Calculated mean nearest-neighbour distance and work function of films with (110) faces

The following values are calculated, not measured: mean nearest-neighbour distance and work function for 10 films with (110) faces, obtained with r2SCAN in VASP 6.6.1.

```
crystal       crystal structure    film  mean nearest-neighbour distance (Å)  work function (eV)
V2In(110)                I4/mmm   8.9 Å                                 2.50                 4.6
Zr2AsN(110)              P4/mmm  10.1 Å                                 2.30                 3.7
TiNbGe4(110)               F222   6.5 Å                                 2.54                 4.5
WAs(110)                 I4_1md   4.7 Å                                 2.52                 4.9
InNi(110)             CsCl type   6.6 Å                                 2.64                 4.5
YHg(110)              CsCl type  13.0 Å                                 3.17                 3.7
LiHg(110)             CsCl type   4.6 Å                                 2.90                 3.3
CaCdAu2(110)            Heusler   7.3 Å                                 2.93                 3.6
NiW(110)                 P4/mmm   7.5 Å                                 2.53                 4.4
CrB(110)               I4_1/amd   4.1 Å                                 1.89                 5.1
```

On the whole, the mean nearest-neighbour distance runs against the work function: where the work function is larger, the mean nearest-neighbour distance is usually smaller. An exception is TiNbGe4(110): its work function (4.5 eV) is larger than that of Zr2AsN(110) (3.7 eV), yet its mean nearest-neighbour distance (2.54 Å) is larger than that of Zr2AsN(110) (2.30 Å).

YHg(110) and LiHg(110) do not follow the tendency either. For YHg(110) the work function is larger (3.7 eV, as opposed to 3.3 eV for LiHg(110)), whereas its mean nearest-neighbour distance is larger, 3.17 Å compared with 2.90 Å. The work function ranges from 3.3 eV for LiHg(110) to 5.1 eV for CrB(110).